Films with (110) faces, ionisation energy, electron affinity and band gap from calculation

For 14 films with (110) faces, ionisation energy, electron affinity and band gap were computed at the PBE level using Quantum ESPRESSO 7.5 and are summarized in the table.

<table>
<tr><th>crystal</th><th>crystal structure</th><th>film</th><th>ionisation energy (eV)</th><th>electron affinity (eV)</th><th>band gap (eV)</th></tr>
<tr><td>CdF2(110)</td><td>fluorite</td><td>3.9 Å</td><td>7.837</td><td>4.7</td><td>3.14</td></tr>
<tr><td>Sc2Si2O7(110)</td><td>C2/m</td><td>5.1 Å</td><td>6.922</td><td>3.3</td><td>3.63</td></tr>
<tr><td>BN(110)</td><td>–</td><td>9 Å, B at the surface</td><td>6.656</td><td>4.3</td><td>2.32</td></tr>
<tr><td>BeS(110)</td><td>zinc blende</td><td>5.2 Å</td><td>6.513</td><td>4.3</td><td>2.21</td></tr>
<tr><td>BaSrCl2F2(110)</td><td>Imma</td><td>8.6 Å</td><td>6.475</td><td>1.4</td><td>5.09</td></tr>
<tr><td>Y2Si2O7(110)</td><td>C2/m</td><td>10.8 Å</td><td>6.308</td><td>2.1</td><td>4.24</td></tr>
<tr><td>SrCa2H2F4(110)</td><td>–</td><td>10 Å, H at the surface</td><td>5.796</td><td>1.3</td><td>4.51</td></tr>
<tr><td>AlP(110)</td><td>zinc blende</td><td>17.5 Å</td><td>5.712</td><td>4.5</td><td>1.18</td></tr>
<tr><td>ZnGeP2(110)</td><td>I-42d</td><td>7.8 Å</td><td>5.330</td><td>4.6</td><td>0.71</td></tr>
<tr><td>B7As2P5(110)</td><td>–</td><td>11 Å, As at the surface</td><td>5.257</td><td>4.9</td><td>0.35</td></tr>
<tr><td>SnC(110)</td><td>zinc blende</td><td>3.6 Å, H-capped</td><td>5.024</td><td>2.1</td><td>2.92</td></tr>
<tr><td>Mg3ZnO4(110)</td><td>P4/mmm</td><td>10.7 Å</td><td>4.878</td><td>2.5</td><td>2.39</td></tr>
<tr><td>InSb(110)</td><td>zinc blende</td><td>9.4 Å</td><td>4.583</td><td>3.9</td><td>0.71</td></tr>
<tr><td>Sc4InN5(110)</td><td>I4/mmm</td><td>9.1 Å</td><td>3.847</td><td>2.9</td><td>0.91</td></tr>
</table>

The largest electron affinity is found for B7As2P5(110), the smallest electron affinity for SrCa2H2F4(110). Crystals with a larger band gap tend to have a smaller electron affinity. CdF2(110) deviates from this trend: its band gap (3.14 eV) exceeds that of Sc4InN5(110) (0.91 eV), yet its electron affinity (4.7 eV) is larger than that of Sc4InN5(110) (2.9 eV). For the subset of 3 crystals that contain phosphorus, the mean electron affinity is 4.7 eV. For the remaining crystals it is 3.0 eV.